Each of the 8 crystals of three elements in this table comes with its mean nearest-neighbour distance and minimum direct gap, as calculated with LDA in CP2K 2026.2.

| crystal | structure | mean nearest-neighbour distance (Å) | minimum direct gap (eV) |
|---|---|---|---|
| Ca3SO6 | P2_1/m | 1.85 | 3.526 |
| ScGaN2 | Pmc2_1 | 1.97 | 2.615 |
| Mg2SeS | R3m | 2.47 | 2.405 |
| Mg5CdO6 | Cm | 1.98 | 1.772 |
| MgSnO2 | Aem2 | 2.01 | 1.756 |
| La2I3Br3 | Amm2 | 3.08 | 1.703 |
| YCuTe2 | P3m1 | 2.66 | 1.249 |
| AlB2As3 | I-4m2 | 2.14 | 0.632 |

Of all the crystals here, La2I3Br3 has the largest mean nearest-neighbour distance (3.08 Å) and Ca3SO6 the smallest (1.85 Å). The minimum direct gap generally moves against the mean nearest-neighbour distance. Crystals with a larger mean nearest-neighbour distance mostly show a smaller minimum direct gap, even if not all of them do. The trend does not hold for Mg2SeS and MgSnO2. With 2.47 Å against 2.01 Å, Mg2SeS is the one whose mean nearest-neighbour distance is larger, but its minimum direct gap is larger (2.405 eV against 1.756 eV).